Calculated effective hole mass and band gap for crystals of space group P1 that contain tin

None of the numbers in this table were measured. They are the effective hole mass and band gap of 6 crystals of space group P1 that contain tin, computed with PBE in CP2K. These calculations start from structures that had already been relaxed, using PBEsol rather than the method applied here. The mean atomic mass in the table is not a result of the calculations. It follows directly from the chemical formula.

| crystal | mean atomic mass (u) | hole mass (mₑ) | band gap (eV) |
|---|---|---|---|
| Mg4Si2GeSnN8 | 29 | 1.818 | 2.95 |
| Mg4ZrSi2SnN8 | 30 | 2.309 | 2.68 |
| HfSiGe4Sn2O16 | 41 | 4.636 | 3.06 |
| Si8GeSn | 42 | 0.198 | 0.59 |
| Si8Ge3Sn | 47 | 0.169 | 0.47 |
| Si8GeSn3 | 54 | 0.153 | 0.38 |

The largest effective hole mass belongs to HfSiGe4Sn2O16 (4.636 mₑ), while Si8GeSn3 has the smallest (0.153 mₑ). The effective hole mass and the band gap are broadly linked, in that crystals with a larger effective hole mass mostly show a larger band gap. The tendency does not hold everywhere. Compared with Mg4Si2GeSnN8, Mg4ZrSi2SnN8 has a larger effective hole mass (2.309 mₑ against 1.818 mₑ) but a smaller band gap (2.68 eV against 2.95 eV).